The table lists the maximum shift of a host atom and maximum gap near the Fermi level of 16 lithium interstitials. All values were calculated with r2SCAN in VASP 6.6.1.

```
crystal,crystal structure,defect,max. shift of a host atom (Å),max. gap near the Fermi level (eV)
Al3As2P,I-4m2,"Li interstitial, cell of 31 atoms",0.06,1.7
AlAs,zinc blende,"Li interstitial, cell of 55 atoms",0.06,1.8
Si,diamond,"Li interstitial, cell of 55 atoms",0.08,0.8
Si6Ge,C2/m,"Li interstitial, cell of 29 atoms",0.09,0.7
AlN,zinc blende,"Li interstitial, cell of 33 atoms",0.10,3.8
ScN,zinc blende,"Li interstitial, cell of 33 atoms",0.11,2.8
ZrHfGe2O8,I-4,"Li interstitial, cell of 25 atoms",0.18,4.7
Zn3SeS2,P3m1,"Li interstitial, cell of 37 atoms",0.19,1.9
Sc3InN4,Pmmm,"Li interstitial, cell of 33 atoms",0.24,1.2
MgPbTeSe,R3m,"Li interstitial, cell of 29 atoms",0.26,0.8
ZnO,rock salt,"Li interstitial, cell of 33 atoms",0.31,1.5
Ca6PtO8,Fm-3m,"Li interstitial, cell of 31 atoms",0.64,1.2
ZnSb2O4,P4_2/mbc,"Li interstitial, cell of 29 atoms",0.68,2.8
LiHS,Pmc2_1,"Li interstitial, cell of 25 atoms",0.75,2.5
AlB4Sb4N,R3m,"Li interstitial, cell of 31 atoms",0.85,0.5
Si2SnN4,Cc,"Li interstitial, cell of 29 atoms",1.10,1.8
```

Sorting by maximum shift of a host atom does not sort the maximum gap near the Fermi level in any clear way.